We ran PET-MAD-S 1.6 calculations in UPET 0.3.1 for 16 crystals that contain selenium. The table shows the resulting volume per atom and density. The mean atomic mass follows directly from each formula.

| crystal | structure | volume per atom (Å³) | density (g/cm³) | mean atomic mass (u) |
|---|---|---|---|---|
| Mg3Te2Se | Immm | 24.353 | 4.6 | 68 |
| Ge7Se5S2 | Immm | 21.716 | 5.3 | 69 |
| ZnGa2Se4 | I-4 | 24.252 | 5.1 | 74 |
| Nb2Se3 | P2_1/m | 20.880 | 6.7 | 85 |
| Sc2GeTe3Se | Imm2 | 28.175 | 5.3 | 89 |
| BaZnSe2 | P3m1 | 33.837 | 4.4 | 90 |
| Ag6SeC | P-6m2 | 17.867 | 8.6 | 92 |
| MgHg2SeS2 | I-4m2 | 26.050 | 6.0 | 95 |
| Ge2Sb2Te3SeS | Cm | 30.214 | 5.4 | 98 |
| In2Au2SeS3 | C2 | 25.136 | 6.6 | 100 |
| Sn5PbSe6 | C2/m | 27.800 | 6.3 | 106 |
| Ge2Bi2Se5 | Cm | 28.090 | 6.3 | 106 |
| Sn3Te2Se | P-3m1 | 30.783 | 6.2 | 115 |
| Cd2Hg2Te2SeS | Pmm2 | 31.303 | 6.6 | 124 |
| Pb4TeSe3 | Pm-3m | 31.086 | 8.0 | 149 |
| Hg3Te2Se | P3m1 | 33.623 | 7.7 | 156 |

The volume per atom ranges from 17.867 Å³ for Ag6SeC to 33.837 Å³ for BaZnSe2. On the whole, the volume per atom is larger in crystals whose mean atomic mass is higher. The tendency does not hold for Sn5PbSe6 compared with BaZnSe2. Sn5PbSe6 has the higher mean atomic mass, 106 u against 90 u. Its volume per atom of 27.800 Å³ is still smaller than the 33.837 Å³ of BaZnSe2.